## Table of elastic constant C13 and maximum zone-centre phonon frequency without LO shift for crystals that contain vanadium

Listed are 12 crystals that contain vanadium with their elastic constant C13 and maximum zone-centre phonon frequency without LO shift, as calculated in UPET with PET-OMat-S.

| crystal | structure | C13 (GPa) | max. phonon at Γ, no LO shift (cm⁻¹) |
|---|---|---|---|
| VHI | P6_3/mmc | 2.7 | 1923.26 |
| HfV2SiO8 | I-4 | 130.7 | 811.89 |
| Hf2VC3 | I4/mmm | 104.3 | 745.26 |
| HfTaVC3 | P-3m1 | 159.3 | 691.98 |
| VAl2BiO6 | R3 | 79.2 | 681.44 |
| TaV4N5 | P-6m2 | 157.6 | 659.62 |
| V3CrO6 | R3 | 138.9 | 641.53 |
| TiVCrN3 | P-3m1 | 183.6 | 581.25 |
| CaV2As2 | P-3m1 | 51.0 | 311.20 |
| V2FePd | P4/mmm | 145.3 | 296.52 |
| VGaSb | P3_112 | 85.8 | 245.22 |
| V8Cr | I4/mmm | 133.5 | 244.10 |

The highest maximum zone-centre phonon frequency without LO shift was found for VHI, at 1923.26 cm⁻¹. The lowest maximum zone-centre phonon frequency without LO shift was that of V8Cr, at 244.10 cm⁻¹. No clear relation between elastic constant C13 and maximum zone-centre phonon frequency without LO shift was found in this table.